# Formation energy, Young's modulus and bulk modulus of crystals of space group Pm

The table below lists the formation energy, Young's modulus and bulk modulus of 9 crystals of space group Pm, which I calculated with MACE-MPA-0 in MACE.

\begin{tabular}{lrrr}
\hline
crystal & formation energy (eV/atom) & Young's modulus (GPa) & bulk modulus (GPa) \\
\hline
In4SbAs2P & -0.1871 & 52 & 50.0 \\
Ga3In3As4N2 & -0.1087 & 74 & 66.0 \\
CoAg2Sn & 0.1691 & 57 & 77.4 \\
AlB3Sb2As2 & 0.2664 & 95 & 87.0 \\
NaLiHf4Bi2O12 & -2.8471 & 193 & 137.7 \\
ZrHfSi2 & -0.8897 & 253 & 153.1 \\
NiIrSiGe & -0.4619 & 191 & 170.4 \\
NiPdPt6Si8 & -0.6472 & 180 & 179.9 \\
Nb3NiSi4 & -0.4751 & 193 & 195.6 \\
\hline
\end{tabular}

There was a general tendency for a higher Young's modulus to go with a lower formation energy. One exception was AlB3Sb2As2: its Young's modulus was higher than that of In4SbAs2P (95 GPa against 52 GPa), yet its formation energy was higher (0.2664 eV/atom against -0.1871 eV/atom). For the 3 crystals that contain arsenic, the formation energy averaged -0.0098 eV/atom, compared with -0.8587 eV/atom for the remaining ones.